Calculated values of band gap on the k-point mesh, volume per atom and net spin moment per atom outside the frozen 4f shells are given for 6 crystals of space group Cmcm. The calculations used PBE+U in VASP. A gap below 0.1 eV counts as zero.

```
crystal      gap on the k-point mesh (eV)  volume per atom (Å³)  net moment per atom, without frozen 4f (μB)
GdDy2NbO7                            2.63                  13.7                                         0.64
CaNdCoO4                             0.86                  12.0                                         0.00
SrSmCoO4                             0.84                  12.4                                         0.00
EuEr2Ga3Ru2                          0.00                  21.1                                         0.91
Eu2TmSn5                             0.00                  28.3                                         0.00
Gd2ErFeSi3                           0.00                  20.0                                         1.90
```

The band gap on the k-point mesh and the volume per atom broadly run in opposite directions: crystals with a larger band gap on the k-point mesh generally have a smaller volume per atom. Compare GdDy2NbO7 with CaNdCoO4: the band gap on the k-point mesh is 2.63 eV against 0.86 eV, so larger for GdDy2NbO7, while the volume per atom of GdDy2NbO7 is larger, 13.7 Å³ against 12.0 Å³. Crystals that contain oxygen (3 in the table) average 1.44 eV in band gap on the k-point mesh, and the rest 0.00 eV.